The table covers 12 crystals of four elements. Its columns give the formation energy, volume per atom and density. Every value comes from a calculation with PET-OMAD-S+D3(BJ) in UPET 0.3.1.

| crystal | formation energy (eV/atom) | volume per atom (Å³) | density (g/cm³) |
|---|---|---|---|
| AlGaIn2N4 (R3m) | −0.497 | 12.92 | 6.1 |
| ZnCdSeS (R3m) | −0.640 | 22.81 | 5.3 |
| BiSbTe2Se (P2_1/m) | −0.240 | 28.92 | 7.6 |
| Si3GeSe4S4 (P1) | −0.495 | 22.10 | 3.8 |
| K2LuAgI6 (Fm-3m) | −1.299 | 38.37 | 4.9 |
| Ga5SbAs2P2 (Cm) | −0.253 | 21.89 | 5.2 |
| CaMgPb2P4 (P222_1) | −0.037 | 27.30 | 4.6 |
| Al4SbAs2P (P-42m) | −0.283 | 23.01 | 3.7 |
| Mg4Si3SnN8 (P3m1) | −0.897 | 11.33 | 3.8 |
| Y2ScGaN4 (Cm) | −1.533 | 12.21 | 5.9 |
| Sc2GaInN4 (C2/m) | −1.128 | 10.84 | 6.3 |
| WMoSe2S2 (Pm) | −0.844 | 17.61 | 7.9 |

No clear trend links the volume per atom to the density in these crystals. Density in g/cm³ equals 1.6605 times the mean atomic mass in u, divided by the volume per atom in Å³.

The mean density is 4.5 g/cm³ for the 3 crystals that contain phosphorus. It is 5.7 g/cm³ for the remaining ones. WMoSe2S2 has the highest density in the table, at 7.9 g/cm³. Al4SbAs2P has the lowest, at 3.7 g/cm³.